## Calculated density of states near the Fermi level, mean nearest-neighbour distance, formation energy and density for crystals that contain phosphorus

Here are the density of states near the Fermi level, mean nearest-neighbour distance, formation energy and density I got for 14 crystals that contain phosphorus. All values were calculated in VASP 6.6.1 with PBEsol.

```
crystal     structure  DOS within 0.2 eV of the Fermi level (states/eV per atom)  mean nearest-neighbour distance (Å)  formation energy (eV/atom)  density (g/cm³)
MgSnP2C2         Pmm2                                                        0.3                               1.9683                      0.3305              3.4
Mg2CdCu3P4      P-42m                                                        0.5                               2.4015                     −0.0939              4.4
AlIn2PN2        I-4m2                                                        0.1                               2.1286                     −0.3384              5.4
Ni2PBr           P3m1                                                        1.0                               2.1891                     −0.0615              5.5
VMnP2           P-3m1                                                        0.7                               2.3063                     −0.7488              5.6
SrTaP2Br         Ima2                                                        0.2                               2.5720                     −0.8725              5.6
Ga2InBiP2        P3m1                                                        0.1                               2.4343                     −0.1171              5.7
In5Sb3PN          R3m                                                        0.2                               2.5459                      0.1275              5.7
Ti2Pb2P3F3       Pmmm                                                        0.5                               2.3298                     −1.3590              6.3
LiLaPbP2         Pmmm                                                        0.3                               2.6727                     −0.7511              6.5
Zn3Ag3AsP2        P-6                                                        0.3                               2.5698                      0.1628              7.2
TaVMoP3           P-6                                                        0.5                               2.4162                     −0.8860              8.2
Lu2BiP         P4/nmm                                                        0.2                               2.6935                     −0.8004              9.0
NbPtSiP        P4/nmm                                                        0.4                               2.5677                     −0.4841              9.6
```

Of all the crystals in the table, Lu2BiP came out with the largest mean nearest-neighbour distance, 2.6935 Å, while MgSnP2C2 came out with the smallest mean nearest-neighbour distance, 1.9683 Å. There was a general tendency for a higher density to go with a larger mean nearest-neighbour distance. This did not hold for TaVMoP3 compared with SrTaP2Br. With a higher density of 8.2 g/cm³ against 5.6 g/cm³, TaVMoP3 still had a smaller mean nearest-neighbour distance, 2.4162 Å against 2.5720 Å. I found a further exception in NbPtSiP compared with LiLaPbP2. The density of NbPtSiP was higher (9.6 g/cm³ vs. 6.5 g/cm³), but the mean nearest-neighbour distance of NbPtSiP was smaller (2.5677 Å vs. 2.6727 Å).